The table lists the c-axis phonon-limited resistivity at 300 K, volume per atom and basal-plane Drude plasma energy of 21 elemental crystals, calculated with r2SCAN in the unnamed plane-wave code.

| crystal | structure | c-axis phonon-limited resistivity at 300 K (μΩ cm) | volume per atom (Å³) | basal-plane Drude plasma energy (eV) |
|---|---|---|---|---|
| Cu | R-3m | 2 | 11.44 | 8.88 |
| Cu | P6_3/mmc | 2 | 11.45 | 8.91 |
| Ag | hcp | 2 | 17.30 | 9.28 |
| Cu | hcp | 2 | 11.45 | 8.85 |
| Au | hcp | 4 | 17.59 | 9.17 |
| Au | R-3m | 4 | 17.55 | 9.06 |
| Pt | I4/mmm | 4 | 15.48 | 9.98 |
| Ru | hcp | 6 | 13.49 | 8.64 |
| Os | hcp | 6 | 14.01 | 8.09 |
| Ir | hcp | 7 | 14.26 | 8.71 |
| Rh | hcp | 7 | 13.77 | 7.92 |
| Rh | P6_3/mmc | 7 | 13.74 | 8.18 |
| Li | R-3m | 9 | 20.99 | 6.75 |
| Si | I4_1/amd | 10 | 15.24 | 10.47 |
| Cd | P6_3/mmc | 16 | 21.80 | 7.87 |
| Ru | R-3m | 21 | 13.53 | 8.58 |
| Pd | R-3m | 24 | 14.96 | 6.65 |
| Hf | hcp | 26 | 22.34 | 4.22 |
| Pd | P6_3/mmc | 29 | 14.95 | 6.35 |
| Hf | P6/mmm | 37 | 22.05 | 3.56 |
| Zr | hcp | 38 | 23.50 | 3.91 |

The basal-plane Drude plasma energy ranges from 3.56 eV for Hf (P6/mmm) to 10.47 eV for Si. Crystals with a higher basal-plane Drude plasma energy mostly have a lower c-axis phonon-limited resistivity at 300 K. One exception: Si has a higher basal-plane Drude plasma energy than Cu (hcp) (10.47 eV against 8.85 eV), while its c-axis phonon-limited resistivity at 300 K is higher (10 μΩ cm against 2 μΩ cm). Li (6.75 eV) and Pd (R-3m) (6.65 eV) nearly match in basal-plane Drude plasma energy. In c-axis phonon-limited resistivity at 300 K they differ clearly, 9 μΩ cm against 24 μΩ cm.